### Computed volume per atom and density for a set of crystals of space group R-3m

The following table holds results for 9 crystals of space group R-3m, namely their volume per atom and density. These were computed with PBE in VASP. No calculation is involved in the mean atomic mass, which is obtained from the formula.

| crystal | mean atomic mass (u) | volume per atom (Å³) | density (g/cm³) |
|---|---|---|---|
| ZnCd3Te2 | 109.63 | 46.94 | 3.88 |
| La2Ta | 152.92 | 31.96 | 7.95 |
| Ho4S | 138.36 | 27.93 | 8.22 |
| Te3O2 | 82.96 | 23.53 | 5.86 |
| Li3TlF2 | 43.87 | 17.86 | 4.08 |
| PdPt | 150.75 | 15.39 | 16.27 |
| Be3S2 | 18.23 | 12.42 | 2.44 |
| TaH3Br2 | 57.30 | 11.99 | 7.93 |
| HfC5 | 39.76 | 9.43 | 7.00 |

Looking at the volume per atom column, ZnCd3Te2 comes out on top with 46.94 Å³ and HfC5 at the bottom with 9.43 Å³. The mean atomic mass mostly follows the volume per atom, so that a larger volume per atom tends to come with a higher mean atomic mass. One exception is ZnCd3Te2 compared with PdPt: its volume per atom is larger, 46.94 Å³ against 15.39 Å³, but its mean atomic mass of 109.63 u is lower than the 150.75 u of PdPt.